Below are r2SCAN values of density of states near the Fermi level, volume per atom and density for 11 crystals of space group P6_3/mmc, obtained with GPAW 26.7.0. Mean atomic masses are taken from the formulas rather than computed.

\begin{tabular}{lrrrr}
\hline
crystal & DOS within 0.2 eV of the Fermi level (states/eV per atom) & mean atomic mass (u) & volume per atom (Å³) & density (g/cm³) \\
\hline
TlSe & 0.49 & 141.68 & 33.1 & 7.1 \\
InSiB & 0.23 & 51.24 & 17.4 & 4.9 \\
Ag & 0.27 & 107.87 & 17.4 & 10.3 \\
Li2Ga & 0.32 & 27.87 & 16.1 & 2.9 \\
ZrC & 0.08 & 51.62 & 15.3 & 5.6 \\
AgB & 0.22 & 59.34 & 12.9 & 7.6 \\
Ti3C2 & 0.32 & 33.52 & 12.3 & 4.5 \\
LiB & 0.14 & 8.88 & 11.0 & 1.3 \\
MgReN2 & 0.71 & 59.63 & 9.7 & 10.2 \\
ReB2 & 0.19 & 69.28 & 9.0 & 12.7 \\
BeReN2 & 0.53 & 55.81 & 8.2 & 11.3 \\
\hline
\end{tabular}

The density ranges from 1.3 g/cm³ for LiB to 12.7 g/cm³ for ReB2. Crystals with a higher mean atomic mass mostly have a higher density as well. Counter to this, the density of TlSe (7.1 g/cm³) is lower than that of BeReN2 (11.3 g/cm³), although TlSe has the higher mean atomic mass (141.68 u against 55.81 u). More room per atom (33.1 Å³, against 8.2 Å³ for BeReN2) makes TlSe the less dense crystal, despite its heavier atoms. Averaged over the 3 crystals that contain rhenium, the density is 11.4 g/cm³. The remaining crystals average 5.5 g/cm³.